The values in the table were not taken from experiment but calculated with PET-MAD-S 1.6 in UPET: they gave the mean nearest-neighbour distance, maximum zone-centre phonon frequency without LO shift and minimum optical phonon frequency of 16 crystals that contain indium. The mean atomic mass needed no calculation of the kind described above, since it followed from the formula alone.

```
crystal         structure  mean nearest-neighbour distance (Å)  max. phonon at Γ, no LO shift (cm⁻¹)  min. optical phonon at Γ (cm⁻¹)  mean atomic mass (u)
Mg3In          Cu3Au type                               3.1534                                249.33                           131.07                    47
Al3Ga2InP6           P31m                               2.3799                                420.13                            88.22                    43
InPd7               Fm-3m                               2.7922                                215.16                            81.90                   107
Al2InAsP2            Imm2                               2.4281                                414.47                            74.83                    51
CaIn3          Cu3Au type                               3.3062                                181.03                            69.89                    96
Al5Ga2InAs6N2          Pm                               2.2082                                658.16                            49.03                    54
AlIn2SbAs2          I-4m2                               2.6012                                337.78                            46.63                    88
InB5Sb4As2           P3m1                               2.2179                                638.89                            37.23                    67
Al5In3P8             P3m1                               2.4119                                466.55                            34.16                    45
LiInTe2              P3m1                               2.7298                                368.55                            33.35                    94
GaIn5SbP5            P3m1                               2.5293                                348.90                            28.58                    77
GaIn6As5P2            R3m                               2.5643                                322.31                            26.13                    85
In5BiSb3P             R3m                               2.7567                                300.79                            25.51                   118
In5TlBi6            P-4m2                               3.1155                                122.11                            22.49                   169
Al2In3Ag3           P-6m2                               2.8535                                232.31                           -29.72                    90
GaInS2             P4/mmm                               2.7213                                234.24                           -61.60                    62
```

The table showed a tendency for the mean nearest-neighbour distance to be smaller in crystals whose maximum zone-centre phonon frequency without LO shift was higher. One exception was Mg3In. Its maximum zone-centre phonon frequency without LO shift of 249.33 cm⁻¹ was higher than the 215.16 cm⁻¹ of InPd7, but its mean nearest-neighbour distance of 3.1534 Å was larger than the 2.7922 Å of InPd7. Likewise, LiInTe2 did not follow the pattern. Its maximum zone-centre phonon frequency without LO shift was 368.55 cm⁻¹, higher than the 322.31 cm⁻¹ of GaIn6As5P2, while its mean nearest-neighbour distance was 2.7298 Å and thus larger than the 2.5643 Å found for GaIn6As5P2. In the table of phonon frequencies, a negative value stood for an imaginary frequency, which meant that the structure was not stable in this form.